Crystals of space group R-3 that contain oxygen and their band gaps

The table holds 10 crystals of space group R-3 that contain oxygen. It lists their band gaps. GPAW 26.7.0 was used to compute these with HSE06@PBE. All structures had been relaxed with PBE before this step. Mean atomic mass is taken from the formula. It is not part of the computed results. Calculations of this kind do not show whether all of these crystals can be made. Some exist only on paper.

```
crystal    mean atomic mass (u)  band gap (eV)
Y6MoO12                      43           4.16
LaTaSn2O6                    65           3.73
Tl6SeO6                     108           2.34
HfSn3O8                      55           3.32
WTeO6                        51           3.07
Na2TaAsO6                    40           4.11
NaBiO3                       56           2.40
CaZrO3                       36           6.76
Al6WO12                      28           4.89
GePbB2O6                     40           5.03
```

Crystals with a larger band gap mostly have a lower mean atomic mass. This is a tendency, not a strict rule. An exception: LaTaSn2O6 has a band gap of 3.73 eV, above the 3.07 eV of WTeO6. Its mean atomic mass, 65 u, is higher than the 51 u of WTeO6.